**Computed longitudinal speed of sound and volume per atom for a set of crystals of space group Pmmm**

We report the longitudinal speed of sound and volume per atom of 12 crystals of space group Pmmm, calculated at the SevenNet-l3i5 level with SevenNet.

```
crystal        longitudinal speed of sound (km/s)  volume per atom (Å³)
Sc2ZrAs2S2                                    5.8                 21.57
GaCuAgPt                                      3.9                 14.96
AlCuAgPt                                      4.3                 14.76
Ti2CoCu2Pt2Ru                                 4.8                 13.81
Co2AgIr                                       4.6                 13.74
TaCoNiIr                                      4.7                 13.30
CoCu3                                         5.5                 11.60
Mn3Fe9Co4                                     5.6                 11.35
Zr3NbO8                                       7.8                 11.25
HfSiGeSnO8                                    7.2                 10.91
HfTi2SiO8                                     8.1                 10.67
HfSiGe2O8                                     7.6                 10.17
```

The longitudinal speed of sound and the volume per atom broadly move in opposite directions: where the former is higher, the latter is usually smaller. One exception is Sc2ZrAs2S2 relative to Co2AgIr. The longitudinal speed of sound is 5.8 km/s for Sc2ZrAs2S2 and 4.6 km/s for Co2AgIr, but the volume per atom of Sc2ZrAs2S2, 21.57 Å³, is larger than the 13.74 Å³ of Co2AgIr. Across the table, the longitudinal speed of sound spans from 3.9 km/s in GaCuAgPt up to 8.1 km/s in HfTi2SiO8.